### Calculated formation energy, density of states near the Fermi level and density of crystals that contain copper

The table lists the formation energy, density of states near the Fermi level and density of 9 crystals that contain copper, calculated with WC in GPAW. Mean atomic masses come from the formulas, not from the calculations.

```
crystal      structure  formation energy (eV/atom)  DOS within 0.2 eV of the Fermi level (states/eV per atom)  density (g/cm³)  mean atomic mass (u)
Cu2Ir        CdI2 type                       0.074                                                        0.7            14.01                 106.4
Ti2CuW          P4/mmm                      -0.076                                                        1.0             9.56                  85.8
SrCu2Ge2        I4/mmm                      -0.412                                                        0.3             6.58                  72.0
TiCuMo    half-Heusler                       1.027                                                        1.4             6.63                  69.1
TiCu4Ru          F-43m                      -0.020                                                        1.1             8.95                  67.2
CaCu5           P6/mmm                      -0.119                                                        0.4             6.75                  59.6
CuSnPF          P4/mmm                      -0.653                                                        0.1             5.70                  58.1
Al2Cu           P4/mmm                      -0.043                                                        0.3             4.07                  39.2
CaCuO2          P4/mmm                      -1.829                                                        0.2             4.86                  33.9
```

Crystals with a higher density of states near the Fermi level mostly have a higher formation energy as well. CaCu5 departs from this pattern relative to Al2Cu. Its density of states near the Fermi level is higher, 0.4 states/eV per atom against 0.3 states/eV per atom, while its formation energy is lower, -0.119 eV/atom against -0.043 eV/atom. The mean formation energy is 0.310 eV/atom for the 3 crystals that contain titanium and -0.497 eV/atom for the others. At 1.027 eV/atom, the formation energy of TiCuMo is the highest in the table. The lowest is that of CaCuO2, at -1.829 eV/atom.